## Shear modulus, volume per atom and transverse speed of sound of crystals that contain cobalt

We calculated the shear modulus, volume per atom and transverse speed of sound of 14 crystals that contain cobalt with MEAM, using LAMMPS, and collected the results in the table.

| crystal | structure | shear modulus (GPa) | volume per atom (Å³) | transverse speed of sound (km/s) |
|---|---|---|---|---|
| Fe2CoNi2 | P4/m | 78 | 11.38 | 3.037 |
| FeCo2Ni | Pmm2 | 81 | 11.25 | 3.069 |
| Co5Ni | P2/m | 89 | 11.03 | 3.176 |
| MnCoNi6 | Amm2 | 82 | 11.11 | 3.077 |
| Fe3CoNi8 | C2/m | 93 | 11.24 | 3.295 |
| Mn2CoNi5 | Pmmm | 73 | 11.28 | 2.929 |
| Mn3Co2Ni7 | Pmmm | 73 | 11.27 | 2.927 |
| Fe2Co2Ni | C2/m | 88 | 11.45 | 3.246 |
| MnFeCo2 | P4/mmm | 57 | 11.48 | 2.618 |
| Co3Cu2 | Immm | 59 | 11.45 | 2.577 |
| Cr5Co | Cmmm | 78 | 11.64 | 3.210 |
| Mn2Fe3Co3 | Pmma | 60 | 11.49 | 2.700 |
| Co7Ni | Pmm2 | 89 | 11.04 | 3.160 |
| MnCoNi2 | Pmmm | 72 | 11.32 | 2.918 |

Crystals with a larger volume per atom mostly have a lower shear modulus. An exception is Fe2Co2Ni: its volume per atom is larger than that of Mn3Co2Ni7 (11.45 Å³ against 11.27 Å³), yet its shear modulus is higher (88 GPa against 73 GPa). The largest volume per atom in the table belongs to Cr5Co (11.64 Å³), the smallest to Co5Ni (11.03 Å³). Mean volume per atom: 11.24 Å³ for the 10 crystals that contain nickel, 11.52 Å³ for all others.